### Computed values for crystals that contain aluminium: estimated Vickers hardness, transverse speed of sound, elastic constant C44 and density

With PET-OMAD-S+D3(BJ) in UPET, the estimated Vickers hardness, transverse speed of sound, elastic constant C44 and density were calculated for 14 crystals that contain aluminium. The results are listed in the table.

| crystal | structure | estimated Vickers hardness (GPa) | transverse speed of sound (km/s) | C44 (GPa) | density (g/cm³) |
|---|---|---|---|---|---|
| Al2InSbAs2 | I-4m2 | 4 | 2.5 | 38.70 | 4.72 |
| AlGa2Sb3 | I-4m2 | 4 | 2.3 | 36.57 | 5.31 |
| Al2SbAs | P3m1 | 4 | 2.7 | 25.43 | 4.15 |
| AlGa2P3 | I-4m2 | 7 | 3.5 | 57.81 | 3.65 |
| Al5AsP4 | I-4 | 6 | 3.9 | 54.31 | 2.72 |
| Al5As2P3 | R3m | 6 | 3.6 | 34.16 | 3.01 |
| Al2GaSb2As | I-4m2 | 5 | 2.5 | 40.14 | 4.73 |
| AlP | zinc blende | 6 | 4.2 | 56.46 | 2.41 |
| Al7Sb2As5 | R3m | 5 | 2.8 | 28.70 | 4.02 |
| GaAlSb2 | I-42d | 4 | 2.4 | 37.47 | 5.07 |
| Al5SbAs2P2 | I-4m2 | 5 | 3.2 | 47.42 | 3.48 |
| GaAlP2 | R3m | 7 | 3.6 | 38.14 | 3.33 |
| AlB3P4 | P-4m2 | 13 | 5.5 | 84.02 | 2.90 |
| Al2AsP | R3m | 6 | 3.5 | 33.53 | 3.15 |

The transverse speed of sound and the density tend to move in opposite directions. A higher transverse speed of sound is mostly found with a lower density. AlGa2P3 is an exception. Its transverse speed of sound is higher than that of Al5SbAs2P2 (3.5 km/s against 3.2 km/s). Yet its density, 3.65 g/cm³, is higher than that of Al5SbAs2P2, 3.48 g/cm³. If only the 7 crystals that contain antimony are taken, the mean transverse speed of sound is 2.6 km/s. For the others, the mean is 4.0 km/s. Of all entries, the transverse speed of sound of AlB3P4 is highest (5.5 km/s). That of AlGa2Sb3 is lowest (2.3 km/s).